## Calculated values of minimum optical phonon frequency and bulk modulus for crystals of space group C2/m

Using tblite 0.8.0 with GFN1-xTB, the minimum optical phonon frequency and bulk modulus were calculated for 10 crystals of space group C2/m, and the table below presents them side by side.

| crystal | min. optical phonon at Γ (cm⁻¹) | bulk modulus (GPa) |
|---|---|---|
| TiRu3O8 | -129 | 157 |
| CdPb5Se6 | 30 | 46 |
| Si5Sn | 47 | 82 |
| V3CN2 | 92 | 189 |
| Ti3SiS8 | 112 | 67 |
| Ti3CN2 | 118 | 246 |
| ZrTi7N8 | 123 | 230 |
| IrRu3O8 | 138 | 172 |
| Ti5MoC6 | 160 | 253 |
| Ti5C2N3 | 188 | 249 |

- Of all the crystals in the table, Ti5MoC6 has the highest bulk modulus, at 253 GPa, whereas CdPb5Se6 has the lowest bulk modulus, at 46 GPa.
- The table suggests that the bulk modulus follows the minimum optical phonon frequency in the same direction, so that a higher minimum optical phonon frequency generally goes along with a higher bulk modulus.
- Ti3SiS8 and TiRu3O8 run against this tendency. Ti3SiS8 has the higher minimum optical phonon frequency (112 cm⁻¹ against -129 cm⁻¹), while its bulk modulus of 67 GPa is lower than the 157 GPa of TiRu3O8.
- The 4 crystals that contain carbon have a mean bulk modulus of 234 GPa, compared with 126 GPa for the remaining ones.

The table lists phonon frequencies, and any negative value among them denotes an imaginary frequency. When such a value appears, the structure is not stable in the form considered.